Density of states near the Fermi level, substitution energy and distance to the site's neighbours of oxygen-doped crystals: calculated values

The values in the table are the density of states near the Fermi level, substitution energy and distance to the site's neighbours of 10 oxygen-doped crystals, each calculated with PBE in Quantum ESPRESSO 7.5.

| crystal | crystal structure | defect | DOS within 0.4 eV of the Fermi level (states/eV per atom) | substitution energy (eV) | mean distance to neighbours (Å) |
|---|---|---|---|---|---|
| ZrC | rock salt | O-doped, cell of 32 atoms | 0.2 | -4.32 | 2.396 |
| HfMoC | P3m1 | O-doped, cell of 27 atoms | 0.5 | -2.21 | 2.253 |
| Ti3CN2 | P-3m1 | O-doped, cell of 24 atoms | 0.4 | -1.69 | 2.213 |
| ScZr3N4 | Pm-3m | O-doped, cell of 32 atoms | 0.3 | -1.65 | 2.352 |
| ZrTiN2 | P4/mmm | O-doped, cell of 32 atoms | 0.4 | -1.59 | 2.312 |
| Zr2Hf2CN3 | R-3m | O-doped, cell of 32 atoms | 0.3 | -1.46 | 2.379 |
| Hf2CN | P4/mmm | O-doped, cell of 32 atoms | 0.2 | -1.28 | 2.372 |
| HfTiN2 | P4/mmm | O-doped, cell of 32 atoms | 0.4 | -1.26 | 2.297 |
| Ti3Al2MoN2 | P3m1 | O-doped, cell of 32 atoms | 0.5 | -1.17 | 2.121 |
| TaMoN | P4/nmm | O-doped, cell of 24 atoms | 0.3 | -0.73 | 2.272 |

Where the density of states near the Fermi level was higher, the distance to the site's neighbours was usually smaller. One exception was O-doped ZrTiN2 compared with O-doped TaMoN. Its density of states near the Fermi level was higher, at 0.4 states/eV per atom versus 0.3 states/eV per atom, but its distance to the site's neighbours, at 2.312 Å, was larger than the 2.272 Å of O-doped TaMoN. The defects were neutral, and their energies referred to atoms exchanged with the pure elements.